**Computed mean nearest-neighbour distance and surface energy of selected films that contain phosphorus**

The calculations used PET-OMAD-S as implemented in UPET. They were carried out for 10 films that contain phosphorus. The table gives the resulting mean nearest-neighbour distance and surface energy.

| crystal | crystal structure | film | mean nearest-neighbour distance (Å) | surface energy (J/m²) |
|---|---|---|---|---|
| Al2PN(11-20) | P3m1 | 8.6 Å | 1.9812 | 0.4 |
| ScPO4(110) | I4_1/amd | 9.4 Å | 1.6456 | 0.9 |
| AlGa2As2P(11-20) | P3m1 | 8.0 Å | 2.3875 | 0.7 |
| Ba2TlPCl2(11-20) | P-6m2 | 8.9 Å | 2.9983 | 0.3 |
| GaP(110) | zinc blende | 17.3 Å | 2.3404 | 0.9 |
| In2PBr(100) | Pmn2_1 | 8.3 Å | 2.6066 | 0.1 |
| InP(110) | zinc blende | 14.5 Å | 2.5288 | 0.7 |
| LiZnP(110) | half-Heusler | 18.3 Å | 2.4281 | 0.7 |
| BP(110) | zinc blende | 4.8 Å | 1.9077 | 2.2 |
| GaAlP2(001) | Pmmn | 21.6 Å | 2.4834 | 0.8 |

The table shows a tendency. A larger mean nearest-neighbour distance usually comes with a lower surface energy. GaAlP2(001) and Al2PN(11-20) go against this tendency. GaAlP2(001) has the larger mean nearest-neighbour distance, 2.4834 Å against 1.9812 Å. Yet its surface energy is higher, 0.8 J/m² against 0.4 J/m². The highest surface energy in the table belongs to BP(110), with 2.2 J/m². The lowest belongs to In2PBr(100), with 0.1 J/m².